# Crystals that contain sulfur: mean nearest-neighbour distance and effective hole mass

The values in the following table are the mean nearest-neighbour distance and effective hole mass of 7 crystals that contain sulfur. I obtained them from revPBE+D3(BJ) calculations carried out in SIESTA 5.4.2.

| crystal | structure | mean nearest-neighbour distance (Å) | hole mass (mₑ) |
|---|---|---|---|
| Cd5HgSe3S3 | Pm | 2.56 | 0.199 |
| Al8Te2Se3S3 | P3m1 | 2.45 | 0.311 |
| ZnS | wurtzite | 2.34 | 0.438 |
| Cd5HgTe3S3 | Pm | 2.60 | 0.165 |
| Cd5HgTe2SeS3 | Pm | 2.59 | 0.174 |
| Ga8Te2Se3S3 | P3m1 | 2.47 | 0.291 |
| Cd5HgTeSe2S3 | Pm | 2.57 | 0.198 |

I find the largest effective hole mass for ZnS and the smallest for Cd5HgTe3S3, at 0.438 mₑ and 0.165 mₑ respectively. Sorted by effective hole mass, the crystals stand in exactly the reverse of their order by mean nearest-neighbour distance, without exception. A mean effective hole mass of 0.184 mₑ for the 4 crystals that contain cadmium stands against a mean of 0.347 mₑ for all others.